# Minimum direct gaps of crystals of space group I-4m2 that contain oxygen

We calculate the minimum direct gaps of 8 crystals of space group I-4m2 that contain oxygen. We use HSE06 and run the calculations in VASP. The table below shows the results. The geometries are those relaxed with PBEsol, not with the method used for the values. Mean atomic mass is a property of the formula. It is not an output of the calculations.

| crystal | minimum direct gap (eV) | mean atomic mass (u) |
|---|---|---|
| LiCr4AsO8 | 3.026 | 29.85 |
| ZrSiO4 | 5.039 | 30.55 |
| TiSiSn2O8 | 3.973 | 36.78 |
| ZrHfSi2O8 | 7.038 | 37.82 |
| ZrGeO4 | 5.191 | 37.98 |
| ZrSnO4 | 5.234 | 45.66 |
| ZrHf2SiO8 | 5.987 | 50.36 |
| Hf2SiSnO8 | 5.348 | 52.65 |

- LiCr4AsO8 shows the smallest minimum direct gap, 3.026 eV. ZrHfSi2O8 shows the largest, 7.038 eV.
- The minimum direct gap and the mean atomic mass tend to rise together. A larger minimum direct gap usually goes with a higher mean atomic mass.
- An exception is ZrHfSi2O8 against ZrSnO4: ZrHfSi2O8 has the larger minimum direct gap of the two (7.038 eV against 5.234 eV), yet its mean atomic mass of 37.82 u is lower than that of ZrSnO4 (45.66 u).
- Group the crystals. Those that contain hafnium (3 of them) average 6.124 eV in minimum direct gap. The remaining ones average 4.493 eV.
- Replace one element by the next one down its group: ZrSiO4 5.039 eV, ZrGeO4 5.191 eV, ZrSnO4 5.234 eV. The minimum direct gap increases at each step.